**Computed mean nearest-neighbour distance and longitudinal speed of sound of crystals that contain titanium**

The table lists 11 crystals that contain titanium with their mean nearest-neighbour distance and longitudinal speed of sound. All values were calculated with PET-OMat-S in UPET 0.3.1.

| crystal | structure | mean nearest-neighbour distance (Å) | longitudinal speed of sound (km/s) |
|---|---|---|---|
| Ti2CuW | P4/mmm | 2.711 | 4.7 |
| TiCoGe2 | Pmn2_1 | 2.480 | 5.1 |
| TiCoP | half-Heusler | 2.358 | 7.5 |
| TiAlIrRu | P4mm | 2.626 | 5.8 |
| MgTiO3 | R-3 | 1.916 | 8.5 |
| HfTiC2 | C2/m | 2.218 | 7.0 |
| Ti3MoN2 | Imm2 | 2.034 | 6.9 |
| TiTa2CN2 | P-6m2 | 2.214 | 6.7 |
| TiTaO4 | Pmn2_1 | 1.970 | 6.5 |
| TiCo3Rh3Mo | P4mm | 2.567 | 6.2 |
| TiNi4As2 | P4_2/mnm | 2.386 | 5.5 |

The mean nearest-neighbour distance spans a range from 1.916 Å for MgTiO3 to 2.711 Å for Ti2CuW. On the whole, the longitudinal speed of sound is lower where the mean nearest-neighbour distance is larger. This is a tendency, not a law. Not every pair follows this. TiCoP has a mean nearest-neighbour distance of 2.358 Å, and TiTaO4 one of 1.970 Å. The longitudinal speed of sound of TiCoP is higher, however, at 7.5 km/s compared with 6.5 km/s. A similar mean nearest-neighbour distance does not imply a similar longitudinal speed of sound. For TiCoP the values are 2.358 Å and 7.5 km/s. For TiNi4As2 they are 2.386 Å and 5.5 km/s.